For 11 crystals that contain hafnium, the table gives the elastic constant C12, Debye temperature and volume per atom. The values come from calculations with PET-MAD-S 1.6, carried out in UPET.

| crystal | structure | C12 (GPa) | elastic Debye temperature (K) | volume per atom (Å³) |
|---|---|---|---|---|
| Hf2Rh | I4/mcm | 131.8 | 183.7 | 19.2 |
| ZrHfCu | I4mm | 62.3 | 272.0 | 18.9 |
| HfIr3 | Cu3Au type | 161.8 | 393.0 | 15.4 |
| HfTa3C4 | P4/mmm | 227.7 | 476.7 | 11.4 |
| Hf3CdN4 | Pm-3m | 114.0 | 493.4 | 11.9 |
| Zr2Hf2PC3 | R-3m | 95.0 | 532.9 | 14.1 |
| ZrHf2TiN4 | I-4m2 | 80.7 | 536.7 | 11.3 |
| ZrHf2Ti2N5 | I4/mmm | 194.8 | 570.1 | 11.0 |
| Hf3Nb2C5 | I4/mmm | 170.1 | 581.6 | 11.9 |
| Mg4HfN4 | P-43m | 75.6 | 590.4 | 12.9 |
| HfGe5N8 | R-3m | 131.2 | 681.4 | 10.5 |

Of all crystals in the table, HfGe5N8 has the highest Debye temperature, at 681.4 K. The lowest Debye temperature belongs to Hf2Rh, at 183.7 K. The Debye temperature and the volume per atom broadly run in opposite directions. The tendency does not hold for Mg4HfN4 and HfTa3C4. Although the Debye temperature is higher for Mg4HfN4, at 590.4 K compared with 476.7 K, its volume per atom of 12.9 Å³ is larger than the 11.4 Å³ of HfTa3C4. A mean Debye temperature of 574.4 K holds for the 5 crystals that contain nitrogen. The rest have a mean of 406.6 K.